### Crystals that contain gallium: minimum direct gaps

The entries in the table are the minimum direct gaps of 8 crystals that contain gallium, computed with HSE06@PBE in GPAW. These calculations start from structures relaxed with PBE, not with the method used for the properties themselves. The mean atomic mass is simply obtained from the formula, whereas the other values come from the calculations.

| crystal | mean atomic mass (u) | minimum direct gap (eV) |
|---|---|---|
| YAl2GaN4 (P3m1) | 34 | 3.2 |
| YGa3O6 (R3) | 39 | 4.3 |
| YAlGa4N6 (P3m1) | 40 | 2.9 |
| YGa2InO6 (R3) | 44 | 3.9 |
| YGa3N4 (Cm) | 44 | 2.6 |
| Ga6P5N (C222) | 49 | 1.5 |
| AlGaIn2AsP3 (Pmm2) | 62 | 1.5 |
| GaHgSe2 (I-42m) | 107 | 1.2 |

Of the crystals listed, YGa3O6 has the largest minimum direct gap, 4.3 eV, and GaHgSe2 the smallest, 1.2 eV. If the crystals are compared in pairs, the one with the larger minimum direct gap mostly has the lower mean atomic mass. An exception is found in YGa2InO6 and YAlGa4N6, where the crystal with the larger minimum direct gap, YGa2InO6 (3.9 eV against 2.9 eV), has the higher mean atomic mass, 44 u against 40 u. Taking the 5 crystals that contain yttrium as one group and the rest as another, the mean minimum direct gap comes to 3.4 eV and 1.4 eV.